All values in the table are calculated results: the transverse speed of sound, longitudinal speed of sound and elastic constant C44 of 12 crystals of two elements, obtained with r2SCAN+D3(BJ) in GPAW 26.7.0.

```
crystal     structure  transverse speed of sound (km/s)  longitudinal speed of sound (km/s)  C44 (GPa)
HgSe      zinc blende                               1.3                                 2.9      19.56
CdSe      zinc blende                               1.6                                 3.6      22.25
SrTe        rock salt                               2.2                                 3.8      16.27
Li2Te    antifluorite                               2.4                                 4.0      23.47
CdS       zinc blende                               1.9                                 4.2      25.62
KH          rock salt                               2.8                                 4.5       9.80
InP          wurtzite                               2.7                                 4.9      28.33
ZnS       zinc blende                               2.9                                 5.6      51.93
NaH         rock salt                               4.0                                 6.2      24.58
LiMg        CsCl type                               3.8                                 6.4      31.34
AlP          wurtzite                               4.6                                 8.2      40.79
SrB6            Pm-3m                               5.9                                 9.6      82.31
```

The elastic constant C44 ranges from 9.80 GPa for KH up to 82.31 GPa for SrB6. In general, the elastic constant C44 and the longitudinal speed of sound go up together, although not in every case. One case that goes against this is CdSe compared with KH. With an elastic constant C44 of 22.25 GPa against 9.80 GPa, CdSe has the higher elastic constant C44, but its longitudinal speed of sound of 3.6 km/s is lower than the 4.5 km/s of KH.